# Calculated formation energy, density and mean nearest-neighbour distance for crystals of space group P-3m1

The values of formation energy, density and mean nearest-neighbour distance shown here for 11 crystals of space group P-3m1 come from MACE-MPA-0 calculations carried out in MACE.

```
crystal      formation energy (eV/atom)  density (g/cm³)  mean nearest-neighbour distance (Å)
ZrSiO4                           -2.931             2.19                               1.7654
CsRbCl2                          -2.024             3.01                               3.3945
Na2AlGaO4                        -2.011             3.54                               2.0289
LiInTl2Cl6                       -1.342             4.30                               2.7031
MgZn2O3                          -1.899             5.62                               2.1468
ScInO3                           -2.564             5.69                               2.1465
Y2PTe2O                          -1.091             6.14                               2.6590
Cd3Se2S                          -0.489             6.42                               2.8214
CoCu2Au3Sn6                      -0.099             9.75                               2.6795
Hf5MoC4                          -0.577            11.68                               2.2284
Hf5NbN6                          -1.692            12.81                               2.2468
```

The formation energy ranges from -2.931 eV/atom for ZrSiO4 up to -0.099 eV/atom for CoCu2Au3Sn6. Broadly speaking, crystals whose density is higher mostly have a higher formation energy too.

This does not hold for Hf5NbN6 and Cd3Se2S. The density of Hf5NbN6 is higher (12.81 g/cm³ against 6.42 g/cm³), but its formation energy of -1.692 eV/atom is lower than the -0.489 eV/atom of Cd3Se2S. The same happens with ScInO3 and Na2AlGaO4: ScInO3 has the higher density (5.69 g/cm³ vs 3.54 g/cm³), while its formation energy (-2.564 eV/atom) is lower than that of Na2AlGaO4 (-2.011 eV/atom). The mean formation energy is -2.099 eV/atom for the 5 crystals that contain oxygen and -1.037 eV/atom for all the others.